A table of formation energy, volume per atom and maximum atomic spin moment for crystals of space group Cmce

The formation energy, volume per atom and maximum atomic spin moment of 9 crystals of space group Cmce were calculated with PBE+U in VASP, and the results are collected in the following table. The mean atomic mass is fixed by the formula, so it is not among the calculated results.

| crystal | formation energy (eV/atom) | mean atomic mass (u) | volume per atom (Å³) | max. spin moment of an atom (μB) |
|---|---|---|---|---|
| Gd5Ge2Sb2 | −0.955 | 130.6 | 27.2 | 7.2 |
| CsMnO2 | −1.785 | 55.0 | 21.0 | 4.0 |
| CsBaNiO3 | −1.823 | 62.8 | 19.2 | 2.0 |
| RbKCrO3 | −1.986 | 37.4 | 18.9 | 1.9 |
| RbBaFeO3 | −2.204 | 54.4 | 19.1 | 4.1 |
| CsRbVO3 | −2.212 | 52.9 | 22.2 | 0.9 |
| Sc2Mn3O8 | −2.601 | 29.4 | 11.6 | 3.8 |
| Ca2CoF6 | −3.592 | 28.1 | 13.3 | 2.8 |
| Ca2MnF6 | −3.646 | 27.7 | 13.3 | 4.7 |

As a rule, though not without exceptions, a higher mean atomic mass goes together with a higher formation energy in this table. One exception is CsBaNiO3 compared with CsMnO2. Its mean atomic mass of 62.8 u exceeds the 55.0 u of CsMnO2, while its formation energy of −1.823 eV/atom is lower than the −1.785 eV/atom of CsMnO2. The formation energy ranges from −3.646 eV/atom for Ca2MnF6 up to −0.955 eV/atom for Gd5Ge2Sb2.